Results: outward shift of the neighbours and maximum shift of a host atom for oxygen vacancies

For 6 oxygen vacancies I calculated the outward shift of the neighbours and maximum shift of a host atom with PBEsol, using Quantum ESPRESSO. The results are in the table.

| crystal | crystal structure | defect | mean outward shift of neighbours (Å) | max. shift of a host atom (Å) |
|---|---|---|---|---|
| TiGeO4 | Cmmm | O vacancy (next to 1 Ge and 2 Ti), cell of 23 atoms | -0.15 | 0.69 |
| MgZn2O3 | P3m1 | O vacancy (site 2 of 6), cell of 35 atoms | -0.23 | 0.32 |
| CdNiO2 | R-3m | O vacancy, cell of 31 atoms | -0.09 | 0.13 |
| Ba3HfTi2O9 | Cmm2 | O vacancy (next to 1 Hf and 1 Ti), cell of 29 atoms | 0.10 | 0.12 |
| SrO | rock salt | O vacancy, cell of 31 atoms | 0.06 | 0.06 |
| Ca6PtO8 | Fm-3m | O vacancy (6-fold site), cell of 29 atoms | 0.04 | 0.05 |

The O vacancy in TiGeO4 has the largest maximum shift of a host atom in the table, 0.69 Å, and the O vacancy in Ca6PtO8 has the smallest maximum shift of a host atom, 0.05 Å. As a rule in this table, a larger outward shift of the neighbours goes together with a smaller maximum shift of a host atom. The O vacancy in Ba3HfTi2O9 and the O vacancy in Ca6PtO8 go against this. The O vacancy in Ba3HfTi2O9 has the larger outward shift of the neighbours of the two, 0.10 Å compared with 0.04 Å, but its maximum shift of a host atom, 0.12 Å, is larger than the 0.05 Å of the O vacancy in Ca6PtO8.